For 13 crystals that contain nitrogen, SIESTA calculations at the vdW-DF level give the minimum direct gap, volume per atom and density shown below. The column of mean atomic mass follows directly from each formula.

\begin{tabular}{lrrrr}
\hline
crystal & minimum direct gap (eV) & volume per atom (Å³) & mean atomic mass (u) & density (g/cm³) \\
\hline
GaAlN2 (P-4m2) & 2.7 & 11.543 & 31.18 & 4.5 \\
Sc3AlInN5 (Cm) & 1.7 & 11.633 & 34.67 & 4.9 \\
Hf2CN4 (P-3m1) & 2.8 & 12.808 & 60.72 & 7.9 \\
Sc4In3N7 (R3m) & 1.4 & 12.647 & 44.45 & 5.8 \\
AlGaIn2N4 (Fmm2) & 0.7 & 14.065 & 47.80 & 5.6 \\
Ti2N2O (Cmc2\_1) & 2.1 & 16.967 & 27.95 & 2.7 \\
AlBN2 (P-3m1) & 2.1 & 12.915 & 16.45 & 2.1 \\
ZnSiN2 (R3m) & 0.7 & 11.162 & 30.37 & 4.5 \\
Si3N4 (I-43d) & 4.3 & 9.990 & 20.04 & 3.3 \\
B2PN (P-6m2) & 0.7 & 13.787 & 16.65 & 2.0 \\
AlBN2 (Cmm2) & 2.7 & 12.372 & 16.45 & 2.2 \\
ScAlGa2N4 (R3m) & 2.0 & 10.269 & 33.43 & 5.4 \\
Sc3AlGaN5 (Cm) & 1.6 & 10.981 & 30.16 & 4.6 \\
\hline
\end{tabular}

The highest density belongs to Hf2CN4 (7.9 g/cm³), the lowest to B2PN (2.0 g/cm³). Crystals with a higher mean atomic mass mostly have a higher density as well. Against this tendency, the mean atomic mass of GaAlN2 exceeds that of Sc3AlGaN5 (31.18 u against 30.16 u), while its density is lower: 4.5 g/cm³ against 4.6 g/cm³. Mean atomic mass in u, divided by volume per atom in Å³ and multiplied by 1.6605, gives the density in g/cm³. Mean density: 2.1 g/cm³ for the 3 crystals that contain boron, 4.9 g/cm³ for the rest.